# Crystals that contain tellurium: band gap, volume per atom, formation energy and effective hole mass

The calculations used LDA in SIESTA 5.4.2 and cover 10 crystals that contain tellurium. For each, the table gives the band gap, volume per atom, formation energy and effective hole mass.

\begin{tabular}{lrrrrr}
\hline
crystal & structure & band gap (eV) & volume per atom (Å³) & formation energy (eV/atom) & hole mass (mₑ) \\
\hline
Pb6TeSe5 & P-6m2 & 0.790 & 35.4 & -0.390 & 0.3 \\
ZnCd3Te3Se & R3m & 0.420 & 30.3 & -0.319 & 0.1 \\
Zn3Cd3Te5Se & P3m1 & 0.311 & 29.7 & -0.271 & 0.2 \\
Zn3Cd3Te5S & Cm & 0.669 & 28.7 & -0.317 & 0.2 \\
Al6Ga2Te3Se5 & Pm & 0.791 & 26.3 & -0.523 & 0.3 \\
KNaLi2Te2 & Pmma & 2.079 & 25.6 & -1.094 & 0.5 \\
Al8Te3Se3S2 & Pm & 0.781 & 25.4 & -0.640 & 0.4 \\
NaLiTe & P4/nmm & 2.316 & 23.3 & -1.046 & 0.4 \\
Mo4Te4SeS3 & Pm & 0.405 & 21.3 & -0.595 & 1.6 \\
Y2Ni2SiTe & R3m & 0.414 & 18.7 & -0.827 & 0.4 \\
\hline
\end{tabular}

The largest effective hole mass in the table belongs to Mo4Te4SeS3, at 1.6 mₑ, and the smallest effective hole mass to ZnCd3Te3Se, at 0.1 mₑ. The formation energy mostly decreases as the effective hole mass increases, so a larger effective hole mass usually means a lower formation energy. A departure from this pattern appears for Mo4Te4SeS3 and NaLiTe. The effective hole mass is larger for Mo4Te4SeS3 (1.6 mₑ) than for NaLiTe (0.4 mₑ), yet the formation energy is higher for Mo4Te4SeS3 (-0.595 eV/atom) than for NaLiTe (-1.046 eV/atom).